Computed density and elastic constant C13 of selected crystals that contain molybdenum

The table lists the density and elastic constant C13 of 12 crystals that contain molybdenum, calculated with MACE-MPA-0 in MACE.

| crystal | density (g/cm³) | C13 (GPa) |
|---|---|---|
| Ta2Co7Mo4 (R3m) | 11.4 | 150 |
| Co3Ni3WMo (P-6m2) | 11.2 | 158 |
| TiTaMo2 (P4mm) | 10.5 | 142 |
| CoRuMo2 (P3m1) | 10.3 | 160 |
| WMoSb2 (P-3m1) | 10.0 | 102 |
| WMoB4 (P-3m1) | 9.6 | 210 |
| Nb3Co7Mo3 (R3m) | 9.5 | 150 |
| NbCu6Mo (P4/mmm) | 8.9 | 171 |
| TiMo2 (CdI2 type) | 8.4 | 174 |
| TaNb2MoP4 (P-6m2) | 8.0 | 140 |
| Ti2Mo2CN3 (P3m1) | 7.0 | 216 |
| Al5Mo3 (P4/mmm) | 5.8 | 114 |

The elastic constant C13 of Ti2Mo2CN3, 216 GPa, is the highest elastic constant C13 in the set. At the other end lies WMoSb2, with 102 GPa. Sorting the crystals by elastic constant C13 does not produce any clear ordering in density.